A table of crystals of space group Fm-3m that contain selenium with their density and volume per atom

The values in the table were not taken from experiment but calculated with PBE in VASP: they gave the density and volume per atom of 12 crystals of space group Fm-3m that contain selenium. Unlike the other columns, the mean atomic mass was not calculated but taken from the chemical formula.

| crystal | mean atomic mass (u) | density (g/cm³) | volume per atom (Å³) |
|---|---|---|---|
| BiSe3 | 111.5 | 7.9 | 23.3 |
| MoSe3 | 83.2 | 7.9 | 17.5 |
| Te7Se | 121.5 | 7.4 | 27.2 |
| AsSe3 | 78.0 | 6.4 | 20.2 |
| ZnSe3 | 75.6 | 6.4 | 19.6 |
| GaSe3 | 76.7 | 6.2 | 20.4 |
| ZnSe7 | 77.3 | 6.2 | 20.7 |
| NaSe7 | 72.0 | 5.8 | 20.8 |
| Ca2SiSe6 | 64.7 | 4.5 | 23.9 |
| NaCaSe6 | 67.1 | 2.8 | 39.2 |
| Ca7Se | 44.9 | 2.0 | 37.6 |
| K6SiSe | 42.7 | 1.0 | 69.7 |

When the crystals were compared by volume per atom and by density, a larger volume per atom was mostly matched by a lower density. One exception was Te7Se. Its volume per atom of 27.2 Å³ was larger than the 20.4 Å³ of GaSe3, but its density of 7.4 g/cm³ was higher than the 6.2 g/cm³ of GaSe3. The crystal Te7Se was the denser of the two, although its volume per atom was larger than that of GaSe3. The reason was that its atoms were heavier on average: 121.5 u against 76.7 u. Since density is the mean atomic mass divided by the volume per atom, the heavier atoms more than made up for the extra volume. We also recorded an exception for BiSe3 against AsSe3. With volume per atom values of 23.3 Å³ and 20.2 Å³, BiSe3 was the one with the larger volume per atom, but its density (7.9 g/cm³) was higher than that of AsSe3 (6.4 g/cm³). Despite having the larger volume per atom, BiSe3 was the denser crystal. Its atoms averaged 111.5 u, while those of AsSe3 averaged 78.0 u. Density is the mean atomic mass divided by the volume per atom, and here the mass ratio exceeded the volume ratio. Of all entries, K6SiSe had the largest volume per atom (69.7 Å³) and MoSe3 the smallest volume per atom (17.5 Å³).